For 13 crystals with the bcc structure, the table gives the lattice parameter a and density as calculated with PBEsol in VASP 6.6.1.

| crystal | a (Å) | density (g/cm³) |
|---|---|---|
| F | 2.6359 | 3.4 |
| Mn | 2.7486 | 8.8 |
| Tc | 3.0466 | 11.4 |
| Ir | 3.0766 | 21.9 |
| Pt | 3.1198 | 21.3 |
| W | 3.1566 | 19.4 |
| As | 3.3156 | 6.8 |
| Ge | 3.3187 | 6.6 |
| Cl | 3.3799 | 3.0 |
| Sc | 3.6314 | 3.1 |
| Te | 3.7842 | 7.8 |
| Tl | 3.8616 | 11.9 |
| Pb | 3.8931 | 11.7 |

Sorting by the density does not give any clear pattern in the lattice parameter a. The largest lattice parameter a belongs to Pb (3.8931 Å), the smallest lattice parameter a to F (2.6359 Å).